**Data brief on crystals of three elements: Fermi velocity and density of states at the Fermi level**

This brief covers 6 crystals of three elements. The Fermi velocity and density of states at the Fermi level in the table come from my PBE calculations in SIESTA. The geometries come from an earlier relaxation with LDA. The mean atomic mass is not a calculated result. It follows directly from the formula.

| crystal | structure | mean atomic mass (u) | mean Fermi velocity (×10⁵ m/s) | DOS at the Fermi level (states/eV per atom) |
|---|---|---|---|---|
| Al2CoRu | P4/mmm | 53 | 3.9 | 0.6 |
| Al2NiRu | P4/mmm | 53 | 5.4 | 0.3 |
| Al2CuRu | P4/mmm | 55 | 6.5 | 0.3 |
| ZnFeTe2 | R3m | 94 | 1.2 | 1.7 |
| Al2PdRu | P4/mmm | 65 | 7.8 | 0.2 |
| ZnNiTe2 | R3m | 95 | 5.0 | 0.7 |

I see a tendency for a higher density of states at the Fermi level to go with a lower Fermi velocity. It is not without exceptions. Compare ZnNiTe2 with Al2CoRu: ZnNiTe2 has the higher density of states at the Fermi level (0.7 states/eV per atom versus 0.6 states/eV per atom), but a Fermi velocity (5.0 ×10⁵ m/s) that is higher than that of Al2CoRu (3.9 ×10⁵ m/s). The Fermi velocity is highest for Al2PdRu and lowest for ZnFeTe2, at 7.8 ×10⁵ m/s and 1.2 ×10⁵ m/s respectively.